**Calculated values: density, formation energy and mean nearest-neighbour distance of crystals that contain selenium**

Calculations with r2SCAN in VASP supplied the density, formation energy and mean nearest-neighbour distance of the 11 crystals that contain selenium shown in the table. Mean atomic masses in the table follow from the formulas and are not outputs of the calculations.

| crystal | mean atomic mass (u) | density (g/cm³) | formation energy (eV/atom) | mean nearest-neighbour distance (Å) |
|---|---|---|---|---|
| HfSi3Se8 (C2/m) | 75 | 5.7 | -0.4050 | 2.4480 |
| ZnPb2TeSe2 (P-3m1) | 128 | 7.8 | -0.4879 | 2.9521 |
| K3NaSe2O8 (P-3m1) | 30 | 3.2 | -1.5649 | 1.9189 |
| PdPtSe4 (Pca2_1) | 103 | 8.6 | -0.2376 | 2.5238 |
| BeCd3SeS3 (R3m) | 65 | 4.7 | -0.8259 | 2.3131 |
| Ge2PbSe3 (Immm) | 98 | 6.6 | -0.2814 | 2.8226 |
| NaLiSe2 (P6_3/mmc) | 47 | 3.5 | -0.9804 | 2.6779 |
| Al3InSe4 (Pm-3m) | 64 | 4.9 | -0.4130 | 2.7841 |
| Ni4WMo3Se16 (C2) | 82 | 7.1 | -0.2943 | 2.4278 |
| AlCuSe2 (I-42d) | 62 | 4.8 | -0.7610 | 2.4071 |
| Ba2NiCu2Se2O2 (I4/mmm) | 72 | 6.5 | -1.4890 | 2.3704 |

The formation energy ranges from -1.5649 eV/atom for K3NaSe2O8 to -0.2376 eV/atom for PdPtSe4. The formation energy and the density tend to rise together in this table. One departure from the trend concerns AlCuSe2 and Ba2NiCu2Se2O2. The formation energy is -0.7610 eV/atom for AlCuSe2 and -1.4890 eV/atom for Ba2NiCu2Se2O2, while the density is 4.8 g/cm³ and 6.5 g/cm³ respectively, so the density of AlCuSe2 is lower.